Films with (100) faces: minimum direct gap, mean nearest-neighbour distance, surface energy and ionisation energy

The table below lists the calculated minimum direct gap, mean nearest-neighbour distance, surface energy and ionisation energy of 11 films with (100) faces, obtained with r2SCAN in the unnamed code.

```
crystal         crystal structure    film  minimum direct gap (eV)  mean nearest-neighbour distance (Å)  surface energy (J/m²)  ionisation energy (eV)
La2SbTe3(100)              P4/nmm   8.8 Å                      0.4                                3.120                   0.61                   4.758
HfO2(100)                P4_2/nmc   5.3 Å                      3.1                                2.063                   2.01                   4.939
Bi2SO2(100)                  Pnnm   7.6 Å                      2.1                                2.271                   0.53                   5.091
Mg2InCuS4(100)              I-42m  11.2 Å                      1.6                                2.382                   1.24                   5.146
GaIn3Te4(100)               I-42m  12.4 Å                      0.5                                2.875                   0.17                   5.182
BeAg2SnS4(100)                I-4   8.4 Å                      1.7                                2.213                   0.82                   5.391
In3AsP2(100)                 Imm2   4.2 Å                      2.1                                2.510                   0.54                   5.510
LiInO2(100)              I4_1/amd  10.8 Å                      2.6                                2.143                   0.90                   5.626
ZrO2(100)                P4_2/nmc   7.2 Å                      4.1                                2.016                   1.20                   6.177
YTaO4(100)                   P2_1  10.2 Å                      3.5                                1.999                   1.27                   7.019
BiVO4(100)               I4_1/amd   7.3 Å                      3.4                                1.789                   0.35                   7.675
```

Next, set mean nearest-neighbour distance against ionisation energy. On the whole, the crystals with a larger mean nearest-neighbour distance are those with a lower ionisation energy. In3AsP2(100) runs against this trend. Its mean nearest-neighbour distance is larger than that of HfO2(100) (2.510 Å against 2.063 Å), yet its ionisation energy is higher (5.510 eV against 4.939 eV).